Debye temperature, density of states near the Fermi level, volume per atom and Fermi velocity of elemental crystals: calculated values

I calculated the Debye temperature, density of states near the Fermi level, volume per atom and Fermi velocity of 10 elemental crystals with AM05, using SIESTA, and the values are collected below.

| crystal | elastic Debye temperature (K) | DOS within 0.2 eV of the Fermi level (states/eV per atom) | volume per atom (Å³) | mean Fermi velocity (×10⁵ m/s) |
|---|---|---|---|---|
| Sc (fcc) | 323.20 | 1.86 | 23.78 | 2.7 |
| Fe (bcc) | 509.54 | 0.93 | 10.76 | 4.1 |
| Hf (fcc) | 220.49 | 1.40 | 21.52 | 4.9 |
| Cr (bcc) | 636.05 | 0.66 | 11.14 | 5.5 |
| W (bcc) | 383.34 | 0.44 | 15.72 | 8.3 |
| Cu (fcc) | 388.77 | 0.28 | 11.18 | 11.4 |
| Mg (fcc) | 365.07 | 0.46 | 22.64 | 11.5 |
| Si (I4_1/amd) | 553.86 | 0.35 | 14.96 | 12.7 |
| Ag (fcc) | 233.34 | 0.26 | 16.83 | 14.5 |
| Al (fcc) | 510.94 | 0.38 | 15.82 | 14.8 |

In general, where the Debye temperature is higher, the volume per atom tends to be smaller. Sc and Hf go against this. Sc has the higher Debye temperature of the two (323.20 K against 220.49 K), but its volume per atom of 23.78 Å³ is larger than the 21.52 Å³ of Hf.